# Crystals that contain tin, minimum direct gaps

Below are minimum direct gaps for 9 crystals that contain tin. The values were computed with PBE0, using VASP. Structures: relaxed with rev-vdW-DF2 prior to these calculations. The mean atomic mass is not a calculated result. It follows from the formula.

| crystal | structure | minimum direct gap (eV) | mean atomic mass (u) |
|---|---|---|---|
| SnPb4Se4S | I4mm | 1.0 | 130 |
| GeSn3S4 | Cm | 1.8 | 70 |
| ZnSn3O4 | C2/m | 2.2 | 61 |
| ZrSnSe2S2 | P3m1 | 2.3 | 72 |
| ZnCd2Sn3O6 | P4mm | 2.4 | 62 |
| ZnSnO2 | P4mm | 3.4 | 54 |
| SnO | Pmn2_1 | 3.5 | 67 |
| MgSnO2 | P4/nmm | 3.5 | 44 |
| Sn2OF2 | C2/m | 4.2 | 58 |

The largest minimum direct gap belongs to Sn2OF2, at 4.2 eV. The smallest belongs to SnPb4Se4S, at 1.0 eV. Crystals with a higher mean atomic mass mostly have a smaller minimum direct gap. SnO and ZnSn3O4 depart from this. The mean atomic mass of SnO is higher (67 u against 61 u), but its minimum direct gap is larger (3.5 eV against 2.2 eV). The mean minimum direct gap is 1.7 eV among the 3 crystals that contain sulfur and 3.2 eV among the others.